**Mean nearest-neighbour distance, energy above the bulk and electron affinity for a set of single layers**

I ran r2SCAN+D3(BJ) calculations in the unnamed plane-wave code for 12 single layers. The table gives the resulting mean nearest-neighbour distance, energy above the bulk and electron affinity for each of them.

| crystal | mean nearest-neighbour distance (Å) | energy above the bulk (J/m²) | electron affinity (eV) |
|---|---|---|---|
| HfW2O8 | 1.789 | 0.539 | 4.964 |
| V2O5 | 1.683 | 0.474 | 6.661 |
| SnF4 | 1.942 | 0.453 | 6.088 |
| Au2SO4 | 1.645 | 0.331 | 3.870 |
| Cu2WS4 | 2.253 | 0.328 | 4.083 |
| Bi2TeSe2 | 2.938 | 0.322 | 4.675 |
| InSbS | 2.621 | 0.307 | 3.392 |
| SiSbTe3 | 2.591 | 0.290 | 3.771 |
| Hf2Te3S | 2.702 | 0.270 | 4.751 |
| SiS | 2.150 | 0.255 | 4.663 |
| ThTe2I2 | 2.999 | 0.219 | 3.959 |
| ZnI2 | 2.625 | 0.199 | 2.961 |

As a rule, where the mean nearest-neighbour distance is larger, the energy above the bulk is lower. Not every pair fits. The energy above the bulk of Bi2TeSe2 is higher than that of SiS (0.322 J/m² against 0.255 J/m²), although the mean nearest-neighbour distance of Bi2TeSe2 is larger (2.938 Å against 2.150 Å). HfW2O8 and Au2SO4 likewise go against the trend. I get 1.789 Å and 1.645 Å for the mean nearest-neighbour distance of HfW2O8 and Au2SO4, so HfW2O8 has the larger mean nearest-neighbour distance. Its energy above the bulk, however, is higher: 0.539 J/m² for HfW2O8 and 0.331 J/m² for Au2SO4. The 3 crystals that contain oxygen have a mean energy above the bulk of 0.448 J/m². For the others the mean is 0.294 J/m². Of all entries, HfW2O8 has the highest energy above the bulk, at 0.539 J/m², and ZnI2 the lowest, at 0.199 J/m².